# Computed mean nearest-neighbour distance and formation energy of crystals of four elements

The mean nearest-neighbour distance and formation energy in the following table were computed in SevenNet with SevenNet-l3i5, for 16 crystals of four elements.

```
crystal      structure  mean nearest-neighbour distance (Å)  formation energy (eV/atom)
Mg2AlGa3O8        R-3m                                1.971                      −2.336
ZrHfTi2O8         C222                                2.000                      −3.223
SrSc2NbO6          R32                                2.028                      −2.898
Zn2GaIn3O8          Cm                                2.029                      −1.564
Ca2TaGaO6         I4/m                                2.080                      −2.738
CrAlWN3            R32                                2.080                      −0.487
HfTiV2N4          P2/m                                2.109                      −1.410
Ba2HfTiO6         Pmm2                                2.158                      −3.231
ZrHfVN3           P3m1                                2.171                      −1.468
Ba2TiRuO6       P4/mmm                                2.182                      −2.403
TaAuPb2O6        Fm-3m                                2.191                      −1.270
Nb2CoNiSi2        R-3m                                2.387                      −0.246
Ni2RuMo3Si3       P3m1                                2.391                      −0.145
BaSrTi2S6        P-6m2                                2.617                      −1.618
AlGaIn2Sb4        Pmm2                                2.746                      −0.132
Ge6TeSe2S3      P4/mmm                                2.759                      −0.139
```

- Of all the crystals here, Ge6TeSe2S3 has the largest mean nearest-neighbour distance (2.759 Å), while Mg2AlGa3O8 has the smallest (1.971 Å).
- On the whole, the formation energy tends to be higher where the mean nearest-neighbour distance is larger.
- Compare Ba2HfTiO6 and Mg2AlGa3O8: the mean nearest-neighbour distance is larger for Ba2HfTiO6 (2.158 Å, against 1.971 Å), but the formation energy is lower (−3.231 eV/atom, against −2.336 eV/atom).
- The mean nearest-neighbour distance is almost the same for SrSc2NbO6 and Zn2GaIn3O8, 2.028 Å and 2.029 Å, while the formation energy differs clearly, −2.898 eV/atom against −1.564 eV/atom.